This memo covers 11 crystals that contain tellurium. For each, Debye temperature and Young's modulus were calculated with optB88-vdW, using SIESTA.

| crystal | elastic Debye temperature (K) | Young's modulus (GPa) |
|---|---|---|
| HgTe (NiAs type) | 108.0 | 25.6 |
| HgTe (wurtzite) | 115.5 | 27.0 |
| CdTe (wurtzite) | 139.8 | 28.7 |
| HgTe (zinc blende) | 126.3 | 32.2 |
| CdTe (zinc blende) | 153.9 | 34.6 |
| Mg5TeSe2S2 (I-4m2) | 257.7 | 41.7 |
| HgTe (P3_121) | 153.2 | 47.4 |
| TaTe4 (P4/mcc) | 185.5 | 57.1 |
| ZnTe (R3m) | 214.8 | 57.1 |
| Sc4GeTe7 (P-3m1) | 227.8 | 60.9 |
| HfTe2 (Pa-3) | 195.5 | 70.5 |

In most cases, a higher Debye temperature goes with a higher Young's modulus. The trend fails for Mg5TeSe2S2 and HfTe2. Of the two, Mg5TeSe2S2 has the higher Debye temperature, at 257.7 K against 195.5 K. Yet its Young's modulus of 41.7 GPa is lower than the 70.5 GPa of HfTe2. For crystals that contain mercury (4 of them), the average Debye temperature is 125.8 K. For the others it is 196.4 K.